The maximum gap near the Fermi level and change in volume per atom of point defects in crystals that contain caesium

Using Quantum ESPRESSO and PBE, we calculated the maximum gap near the Fermi level and change in volume per atom for 13 point defects in crystals that contain caesium, and the table shows the results.

```json
[
  {"crystal": "CsPbI3", "crystal structure": "I4/mcm", "defect": "8.33% S", "max. gap near the Fermi level (eV)": 1.3, "change in volume (%)": -4.55},
  {"crystal": "CsCl", "crystal structure": "CsCl type", "defect": "12.5% Ba", "max. gap near the Fermi level (eV)": 4.9, "change in volume (%)": -3.72},
  {"crystal": "CsTlBrCl", "crystal structure": "P4mm", "defect": "Pb-doped, cell of 32 atoms", "max. gap near the Fermi level (eV)": 2.8, "change in volume (%)": -1.11},
  {"crystal": "CsAlH4", "crystal structure": "Pnma", "defect": "Ge-doped, cell of 24 atoms", "max. gap near the Fermi level (eV)": 3.1, "change in volume (%)": -0.76},
  {"crystal": "CsCdF3", "crystal structure": "cubic perovskite", "defect": "Rb-doped, cell of 40 atoms", "max. gap near the Fermi level (eV)": 3.2, "change in volume (%)": -0.50},
  {"crystal": "Cs2NaInF6", "crystal structure": "Fm-3m", "defect": "Li-doped, cell of 40 atoms", "max. gap near the Fermi level (eV)": 5.3, "change in volume (%)": -0.17},
  {"crystal": "CsTlICl", "crystal structure": "P4mm", "defect": "25% Se", "max. gap near the Fermi level (eV)": 2.0, "change in volume (%)": -0.16},
  {"crystal": "CsK3Cl4", "crystal structure": "C2/m", "defect": "Ba-doped, cell of 32 atoms", "max. gap near the Fermi level (eV)": 4.8, "change in volume (%)": 1.25},
  {"crystal": "Cs2InAgCl6", "crystal structure": "Fm-3m", "defect": "8.33% Se", "max. gap near the Fermi level (eV)": 0.5, "change in volume (%)": 1.36},
  {"crystal": "Cs2SrV4O12", "crystal structure": "P4/mmm", "defect": "8.33% F", "max. gap near the Fermi level (eV)": 2.1, "change in volume (%)": 1.84},
  {"crystal": "Cs4HI2F", "crystal structure": "Cmmm", "defect": "Cl-doped, cell of 32 atoms", "max. gap near the Fermi level (eV)": 2.9, "change in volume (%)": 2.17},
  {"crystal": "CsAuI3", "crystal structure": "I4/mmm", "defect": "8.33% Te", "max. gap near the Fermi level (eV)": 0.5, "change in volume (%)": 4.86},
  {"crystal": "Cs2NaYF6", "crystal structure": "Fm-3m", "defect": "8.33% S", "max. gap near the Fermi level (eV)": 3.8, "change in volume (%)": 8.61}
]
```

Among the 4 crystals that contain iodine, the mean maximum gap near the Fermi level is 1.7 eV. The remaining crystals average 3.4 eV. Sorting the crystals by maximum gap near the Fermi level does not bring any clear order to their changes in volume per atom.